# Selected crystals that contain strontium: calculated formation energy and band gap

This table contains calculated formation energy and band gap for 9 crystals that contain strontium. Method: PBEsol. Code: GPAW. The mean atomic mass is fixed by the formula and does not depend on the calculations.

```
crystal            mean atomic mass (u)  formation energy (eV/atom)  band gap (eV)
SrZrHfPbO6 (I-4)                     66                      −2.970           3.35
BaSrZr2O6 (P-6m2)                    50                      −2.970           2.76
BaSr2TiCrO8 (R3m)                    42                      −2.739           1.49
SrSn4 (Cmcm)                        112                      −0.379           0.00
Sr5AlHg4 (P4/mmm)                   127                      −0.478           0.00
BaSrPt2P2 (P-3m1)                   113                      −1.065           0.00
SrPd3Pt2 (Cmmm)                     133                      −0.430           0.00
SrRhPbO4 (I4mm)                      66                      −1.440           0.00
SrPt2As2 (P4/nmm)                   126                      −0.760           0.00
```

For the 4 members that contain oxygen, the mean formation energy is −2.530 eV/atom. For all other members it is −0.622 eV/atom. The table shows a broad inverse relation between formation energy and band gap: a higher formation energy usually accompanies a smaller band gap.